The values in this table are calculated band gap, mean nearest-neighbour distance and density for 8 crystals that contain titanium, obtained with revPBE as implemented in SIESTA 5.4.2. Unlike the other columns, the mean atomic mass follows directly from each formula.

```
crystal,band gap (eV),mean nearest-neighbour distance (Å),density (g/cm³),mean atomic mass (u)
Zr3HfTiN5 (Imm2),0.00,2.2460,8.034,57.0
TiPt (CsCl type),0.00,2.7701,12.327,121.5
TiCu (P4/nmm),0.00,2.6221,6.293,55.7
TiFe (CsCl type),0.00,2.5805,6.510,51.9
Sr2ZrTiO6 (P4/mmm),2.27,2.1778,5.008,41.0
TiO2 (P2_1/c),2.32,1.9117,4.346,26.6
Sr3Hf2TiO9 (P-3m1),2.62,2.1952,6.500,54.1
HfTiO4 (I4_1/a),3.15,1.9139,7.261,48.4
```

Where the mean nearest-neighbour distance is larger, the band gap is mostly smaller. Sr3Hf2TiO9 and Sr2ZrTiO6 go against this tendency. The mean nearest-neighbour distance of Sr3Hf2TiO9 is larger (2.1952 Å against 2.1778 Å), yet its band gap is larger: 2.62 eV against 2.27 eV. Of the crystals, 4 contain oxygen. Their mean band gap is 2.59 eV, compared with 0.00 eV for the remainder.

Measured volumes are usually slightly smaller than those from revPBE, and measured densities slightly higher.